This table contains calculated values of density and volume per atom for 10 crystals of space group P3m1 that contain iridium. All calculations were done in UPET 0.3.1 using PET-MAD-S 1.6.

```
crystal,density (g/cm³),volume per atom (Å³)
Al12CuAgIr2,5.8,15.8
Al3CuIrMo3,8.3,15.6
Al3CuIr,7.4,15.2
TiAgIrRu,12.3,15.1
Ir7Si2Ge2,15.5,15.1
AgIrRuMo,13.8,15.0
AlCuAgIr,11.2,14.4
CuAgRhIr,13.5,14.3
CuAgIrRu,13.5,14.2
CuPtIrRu,16.5,13.9
```

There is a tendency for the volume per atom to be smaller in crystals whose density is higher. The trend is broken by Ir7Si2Ge2 and AlCuAgIr. With 15.5 g/cm³, Ir7Si2Ge2 has a higher density than AlCuAgIr with 11.2 g/cm³, but the volume per atom of Ir7Si2Ge2 (15.1 Å³) is larger than that of AlCuAgIr (14.4 Å³). Although Ir7Si2Ge2 has the larger volume per atom, it is denser than AlCuAgIr. This is because the mean atomic mass of Ir7Si2Ge2 is 140.6 u, compared with 97.7 u for AlCuAgIr, and density is mean atomic mass divided by volume per atom. The largest volume per atom in the table is that of Al12CuAgIr2, 15.8 Å³, and the smallest is that of CuPtIrRu, 13.9 Å³. For the 4 crystals that contain aluminium, the mean volume per atom is 15.2 Å³. The rest have a mean of 14.6 Å³.